**Energy above the bulk, layer spacing, ionisation energy and effective hole mass for sheets that contain tin**

This table holds calculated energy above the bulk, layer spacing, ionisation energy and effective hole mass for 8 sheets that contain tin. The calculations used r2SCAN+rVV10 as implemented in VASP.

<table>
<tr><th>crystal</th><th>form</th><th>energy above the bulk (J/m²)</th><th>layer spacing (Å)</th><th>ionisation energy (eV)</th><th>hole mass (mₑ)</th></tr>
<tr><td>SnS2</td><td>3 layers</td><td>0.3</td><td>5.978</td><td>7.1</td><td>0.681</td></tr>
<tr><td>SnSe</td><td>2 layers</td><td>0.5</td><td>5.771</td><td>4.6</td><td>0.229</td></tr>
<tr><td>SnBiSbTe4</td><td>2 layers</td><td>0.3</td><td>14.092</td><td>4.9</td><td>0.295</td></tr>
<tr><td>SnPS3</td><td>2 layers</td><td>0.2</td><td>6.436</td><td>5.9</td><td>0.518</td></tr>
<tr><td>MgSnP2S6</td><td>2 layers</td><td>0.2</td><td>6.571</td><td>5.8</td><td>0.868</td></tr>
<tr><td>SnSe2</td><td>2 layers</td><td>0.3</td><td>6.258</td><td>6.3</td><td>0.328</td></tr>
<tr><td>HfSnO3</td><td>2 layers</td><td>0.2</td><td>6.830</td><td>5.2</td><td>0.745</td></tr>
<tr><td>PtSnSe4</td><td>3 layers</td><td>0.3</td><td>5.956</td><td>5.7</td><td>0.366</td></tr>
</table>

The largest effective hole mass belongs to MgSnP2S6, at 0.868 mₑ. The smallest effective hole mass belongs to SnSe, at 0.229 mₑ. Where the energy above the bulk is higher, the effective hole mass is usually smaller. One case against the trend: for SnS2 the energy above the bulk is 0.3 J/m² and the effective hole mass is 0.681 mₑ, for SnPS3 the energy above the bulk is 0.2 J/m² and the effective hole mass is 0.518 mₑ. The higher energy above the bulk here comes with the larger effective hole mass. The mean effective hole mass is 0.308 mₑ among the 3 crystals that contain selenium and 0.621 mₑ among the others.